## Calculated formation energy, volume per atom, maximum atomic spin moment and density of states near the Fermi level: crystals that contain vanadium

The formation energy, volume per atom, maximum atomic spin moment and density of states near the Fermi level in the following table are calculated values. They were obtained with PBEsol in VASP for 9 crystals that contain vanadium.

| crystal | structure | formation energy (eV/atom) | volume per atom (Å³) | max. spin moment of an atom (μB) | DOS within 0.2 eV of the Fermi level (states/eV per atom) |
|---|---|---|---|---|---|
| HfVNi6 | P-6m2 | -0.36 | 11.60 | 0.4 | 0.73 |
| RbVO2 | P4/mmm | -0.59 | 14.33 | 2.3 | 0.97 |
| ZrVNiSi2 | I-4m2 | -0.60 | 14.47 | 0.3 | 1.02 |
| NaVS2 | R3m | -1.03 | 17.66 | 1.8 | 1.05 |
| Hf2VCN2 | I4mm | -1.36 | 10.82 | 0.4 | 0.54 |
| ZrTi2VN4 | P2/m | -1.71 | 9.79 | 0.7 | 0.45 |
| VMoO5 | Amm2 | -2.14 | 12.20 | 0.4 | 0.40 |
| KNaVF6 | F-43m | -2.91 | 15.38 | 1.0 | 0.82 |
| Hf2VO6 | P-3m1 | -3.10 | 9.93 | 1.1 | 0.33 |

In this table, the maximum atomic spin moment and the volume per atom show no clear relation. The largest maximum atomic spin moment in the table belongs to RbVO2 and the smallest maximum atomic spin moment to ZrVNiSi2.